Calculations with SevenNet-l3i5 in SevenNet 0.13.0 supplied the formation energy, density and volume per atom shown below for 8 crystals of space group P-3m1. Mean atomic masses are derived from the formulae, not from the calculations.

```json
[
  {"crystal": "Zr2HfO6", "formation energy (eV/atom)": -3.340, "density (g/cm³)": 7.5, "volume per atom (Å³)": 11.22, "mean atomic mass (u)": 50.77},
  {"crystal": "Gd8Se3SO8", "formation energy (eV/atom)": -3.090, "density (g/cm³)": 7.6, "volume per atom (Å³)": 18.08, "mean atomic mass (u)": 82.75},
  {"crystal": "Cs3Ta2NbO9", "formation energy (eV/atom)": -2.308, "density (g/cm³)": 7.7, "volume per atom (Å³)": 14.33, "mean atomic mass (u)": 66.50},
  {"crystal": "ZrHf2C3", "formation energy (eV/atom)": -0.952, "density (g/cm³)": 10.5, "volume per atom (Å³)": 12.79, "mean atomic mass (u)": 80.71},
  {"crystal": "Nb2CN", "formation energy (eV/atom)": -0.788, "density (g/cm³)": 7.8, "volume per atom (Å³)": 11.21, "mean atomic mass (u)": 52.96},
  {"crystal": "Mg3As2", "formation energy (eV/atom)": -0.613, "density (g/cm³)": 3.4, "volume per atom (Å³)": 21.60, "mean atomic mass (u)": 44.55},
  {"crystal": "Ta2NbCo9", "formation energy (eV/atom)": -0.234, "density (g/cm³)": 11.3, "volume per atom (Å³)": 12.10, "mean atomic mass (u)": 82.10},
  {"crystal": "NiRu5", "formation energy (eV/atom)": 0.078, "density (g/cm³)": 11.4, "volume per atom (Å³)": 13.74, "mean atomic mass (u)": 94.01}
]
```

The density ranges from 3.4 g/cm³ for Mg3As2 to 11.4 g/cm³ for NiRu5. On the whole, the mean atomic mass is higher where the density is higher.

One exception is ZrHf2C3: its density of 10.5 g/cm³ is higher than the 7.6 g/cm³ of Gd8Se3SO8, but its mean atomic mass, 80.71 u, is lower than that of Gd8Se3SO8, 82.75 u. That Gd8Se3SO8 is less dense than ZrHf2C3 while having heavier atoms is explained entirely by the greater room its atoms occupy, 18.08 Å³ per atom compared with 12.79 Å³. Density is mean atomic mass over volume per atom.